## Table of maximum gap near the Fermi level, distance to the site's neighbours and change in volume per atom for nitrogen-doped crystals that contain sulfur

The values in the table are computed ones: the maximum gap near the Fermi level, distance to the site's neighbours and change in volume per atom of 10 nitrogen-doped crystals that contain sulfur, from PBEsol runs in VASP.

```
crystal     crystal structure                                                              defect  max. gap near the Fermi level (eV)  mean distance to neighbours (Å)  change in volume (%)
ZnHgSeSO8                  Pm                                           N-doped, cell of 24 atoms                               0.622                           1.8202                 2.985
ReSeS                   F-43m                                           N-doped, cell of 24 atoms                               0.356                           2.0506                -1.681
Mg2SO                  P4/mmm  N-doped, +0.5% biaxial strain in the (001) plane, cell of 32 atoms                               3.080                           2.1651                -1.768
ScTlS2               P6_3/mmc                                           N-doped, cell of 32 atoms                               0.828                           2.0682                -2.273
PtS                  P4_2/mmc                                           N-doped, cell of 32 atoms                               0.445                           2.1080                -2.556
Mg2Zn2Se3S               P3m1                                           N-doped, cell of 32 atoms                               1.790                           2.0111                -3.220
AgGaS2                  I-42d                                           N-doped, cell of 32 atoms                               0.963                           2.0301                -3.266
ZnS               zinc blende                                           N-doped, cell of 32 atoms                               1.994                           1.9471                -3.280
Zn2SeS                  P-4m2    N-doped, +2% biaxial strain in the (001) plane, cell of 32 atoms                               1.348                           1.9581                -3.319
Cd2SeS                  P-4m2                                           N-doped, cell of 24 atoms                               0.466                           2.1629                -4.761
```

Knowing the maximum gap near the Fermi level of a crystal in this table tells you little about its change in volume per atom. The largest maximum gap near the Fermi level belongs to N-doped Mg2SO (3.080 eV), the smallest maximum gap near the Fermi level to N-doped ReSeS (0.356 eV).